The following table reports calculated volume per atom and density of states near the Fermi level for 10 crystals that contain platinum, obtained with r2SCAN in the unnamed plane-wave code. The mean atomic mass listed in the table is not a calculated quantity but follows directly from the chemical formula.

<table>
<tr><th>crystal</th><th>structure</th><th>volume per atom (Å³)</th><th>DOS within 0.2 eV of the Fermi level (states/eV per atom)</th><th>mean atomic mass (u)</th></tr>
<tr><td>Al4CuPt</td><td>I422</td><td>15.2</td><td>0.4</td><td>61</td></tr>
<tr><td>Al6CuPt2</td><td>I4/mmm</td><td>16.7</td><td>0.3</td><td>68</td></tr>
<tr><td>VPtRu3Si5</td><td>P4mm</td><td>12.8</td><td>0.3</td><td>69</td></tr>
<tr><td>ZrPtP2</td><td>P4/nmm</td><td>16.2</td><td>0.5</td><td>87</td></tr>
<tr><td>Pd5PtSi3</td><td>Amm2</td><td>14.2</td><td>0.2</td><td>90</td></tr>
<tr><td>Nb3Pt3Si2GeSn</td><td>Pm</td><td>17.5</td><td>0.4</td><td>111</td></tr>
<tr><td>CuPt3</td><td>I4/mmm</td><td>14.5</td><td>1.2</td><td>162</td></tr>
<tr><td>Pt3Sn</td><td>P6_3/mmc</td><td>16.3</td><td>0.5</td><td>176</td></tr>
<tr><td>Pt5Mo</td><td>P-62m</td><td>15.3</td><td>1.1</td><td>179</td></tr>
<tr><td>Pt6RhIr</td><td>P-6m2</td><td>15.1</td><td>1.7</td><td>183</td></tr>
</table>

For the majority of entries, a crystal whose density of states near the Fermi level is higher than that of another also has a higher mean atomic mass. This trend is not without exceptions. Al4CuPt has a higher density of states near the Fermi level than Pd5PtSi3 (0.4 states/eV per atom against 0.2 states/eV per atom), yet its mean atomic mass is lower (61 u against 90 u). ZrPtP2 and Nb3Pt3Si2GeSn provide another counterexample, since ZrPtP2 combines the higher density of states near the Fermi level of the two (0.5 states/eV per atom vs. 0.4 states/eV per atom) with a mean atomic mass that is lower than that of Nb3Pt3Si2GeSn (87 u vs. 111 u). A mean density of states near the Fermi level of 0.3 states/eV per atom is found for the 3 crystals that contain silicon, and one of 0.8 states/eV per atom for all others. Of all entries, the density of states near the Fermi level is highest for Pt6RhIr, at 1.7 states/eV per atom, and lowest for Pd5PtSi3, at 0.2 states/eV per atom.